### Table of volume per atom and density for crystals that contain tantalum

We use the unnamed code to calculate, with PBE, the volume per atom and density of 12 crystals that contain tantalum. The table collects the results. Unlike the other columns, the mean atomic mass is not a calculated result but follows from the formula.

| crystal | mean atomic mass (u) | volume per atom (Å³) | density (g/cm³) |
|---|---|---|---|
| TaO5 (P6/mmm) | 43 | 15.62 | 4.62 |
| TaAl5B (P6/mmm) | 47 | 16.97 | 4.57 |
| K3TaO3 (R3m) | 49 | 26.51 | 3.10 |
| Li3Ta2O (P4/mmm) | 66 | 17.62 | 6.26 |
| TaCl2F (P6/mmm) | 68 | 21.85 | 5.15 |
| TaH (I-4m2) | 91 | 10.37 | 14.57 |
| TaN (P6/mmm) | 97 | 11.70 | 13.84 |
| ScTa3F (P4/mmm) | 121 | 16.93 | 11.90 |
| Ta3N (P-62m) | 139 | 17.77 | 13.01 |
| Ta5N (I4/mmm) | 153 | 15.99 | 15.90 |
| TaBeBi3 (cubic perovskite) | 163 | 25.23 | 10.75 |
| Ta4W (I4/mmm) | 182 | 17.78 | 16.95 |

The density ranges from 3.10 g/cm³ for K3TaO3 to 16.95 g/cm³ for Ta4W. Where the density is higher, the mean atomic mass tends to be higher too. The tendency fails for TaH against TaBeBi3: the density of TaH is higher (14.57 g/cm³ versus 10.75 g/cm³), and still its mean atomic mass is lower (91 u versus 163 u). TaBeBi3 has heavier atoms, yet it is the less dense of the two. The reason is that its atoms take up more room, 25.23 Å³ against 10.37 Å³ for TaH. Density is the mean atomic mass divided by the volume per atom, so the extra volume outweighs the extra mass. Splitting the table, we find a mean density of 4.66 g/cm³ among the 3 crystals that contain oxygen and 11.85 g/cm³ among the remaining ones.